**The minimum direct gap and maximum zone-centre phonon frequency without LO shift of crystals of space group Cmmm from calculation**

For each of 7 crystals of space group Cmmm, we calculated the minimum direct gap and maximum zone-centre phonon frequency without LO shift with LDA, using the unnamed code, and the results are collected in the table below.

```
crystal  minimum direct gap (eV)  max. phonon at Γ, no LO shift (cm⁻¹)
SiGeO4                       3.4                                 894.2
HfSnO4                       2.4                                 775.4
SnSiO4                       2.4                                 848.0
ZrTi3O8                      2.1                                 811.3
Sc3InN4                      0.6                                 635.1
NbSbO4                       0.4                                 678.3
Sc3GaN4                      0.3                                 680.4
```

Crystals with a larger minimum direct gap tend to have a higher maximum zone-centre phonon frequency without LO shift as well, although the trend is not strict. Sc3InN4 and Sc3GaN4 are an example that does not fit. Although the minimum direct gap of Sc3InN4 is larger (0.6 eV, versus 0.3 eV for Sc3GaN4), its maximum zone-centre phonon frequency without LO shift is lower (635.1 cm⁻¹, versus 680.4 cm⁻¹). SiGeO4 stands out with the highest maximum zone-centre phonon frequency without LO shift in the table (894.2 cm⁻¹), while the lowest maximum zone-centre phonon frequency without LO shift belongs to Sc3InN4 (635.1 cm⁻¹).